Here we turn to 13 crystals that contain aluminium. Their formation energy and bulk modulus, as listed in the table, come from calculations with PET-OMat-S performed in UPET 0.3.1.

```
crystal              formation energy (eV/atom)  bulk modulus (GPa)
HfTaAlN3 (P3m1)                         -1.2524              259.37
AlWCN (P3m1)                            -0.2555              208.38
YSc2AlN4 (Cmmm)                         -1.6190              186.08
AlCo2Ni (C2/m)                          -0.2112              167.19
Al2Mo (P6/mmm)                          -0.1464              148.27
Al4Ni2CuAg (P4/mmm)                     -0.3466              133.05
Ti2AlCu (P4mm)                          -0.2423              115.22
Al6Cu2Pt (P-3m1)                        -0.4213              101.92
AlGa2As2N (Cm)                          -0.3487               80.62
Al5Ag3 (Amm2)                           -0.0367               79.46
Al2Ga3Sb4P (Cm)                         -0.1803               49.94
Al5GaIn2 (Fmmm)                          0.1214               48.41
CaMg2Al2 (Cm)                           -0.0667               38.28
```

The bulk modulus ranges from 38.28 GPa for CaMg2Al2 to 259.37 GPa for HfTaAlN3. The table shows a general tendency for the formation energy to decrease with increasing bulk modulus, even if individual crystals depart from it. A comparison of AlCo2Ni with Al6Cu2Pt runs the other way. With 167.19 GPa against 101.92 GPa, the bulk modulus of AlCo2Ni is higher, while its formation energy, -0.2112 eV/atom against -0.4213 eV/atom, is higher. Another departure concerns Al2Mo, whose bulk modulus of 148.27 GPa is higher than the 80.62 GPa of AlGa2As2N. Even so, the formation energy of Al2Mo (-0.1464 eV/atom) is higher than that of AlGa2As2N (-0.3487 eV/atom).